Results for crystals of space group Cmce: mean nearest-neighbour distance, formation energy and density

Calculations with MACE-MPA-0 in MACE gave the mean nearest-neighbour distance, formation energy and density of the 15 crystals of space group Cmce shown below.

| crystal | mean nearest-neighbour distance (Å) | formation energy (eV/atom) | density (g/cm³) |
|---|---|---|---|
| SnBi | 3.22 | 0.05 | 9.0 |
| Ag2Te | 2.92 | −0.05 | 7.7 |
| RuGe2 | 2.57 | −0.14 | 8.2 |
| NiGe2 | 2.52 | −0.17 | 7.3 |
| CoGe2 | 2.47 | −0.17 | 7.7 |
| LuBi2 | 3.19 | −0.42 | 11.0 |
| LaSn2 | 3.16 | −0.55 | 7.0 |
| K2SnTe3 | 3.07 | −0.72 | 4.1 |
| LaBi2 | 3.23 | −0.74 | 9.2 |
| LaSb2 | 3.09 | −0.88 | 6.8 |
| LaAs2 | 2.78 | −1.01 | 6.3 |
| Sr2Tl2CuO6 | 2.12 | −1.60 | 7.4 |
| Ca2OsO4 | 2.08 | −2.21 | 6.2 |
| Ca2RuO4 | 2.08 | −2.26 | 4.6 |
| LaSO | 2.30 | −2.75 | 5.3 |

No crystal in the table exceeds the formation energy of SnBi, which is 0.05 eV/atom. None falls below that of LaSO, which is −2.75 eV/atom. Where the formation energy is higher, the density is mostly higher too. NiGe2 and LaBi2 depart from this. NiGe2 has the higher formation energy (−0.17 eV/atom against −0.74 eV/atom), yet its density is lower (7.3 g/cm³ against 9.2 g/cm³). Likewise, the formation energy of Ag2Te is higher than that of LuBi2 (−0.05 eV/atom against −0.42 eV/atom), but its density, at 7.7 g/cm³, is lower than that of LuBi2 (11.0 g/cm³). The series LaAs2 −1.01 eV/atom, LaSb2 −0.88 eV/atom, LaBi2 −0.74 eV/atom shows a steady rise in formation energy down the group.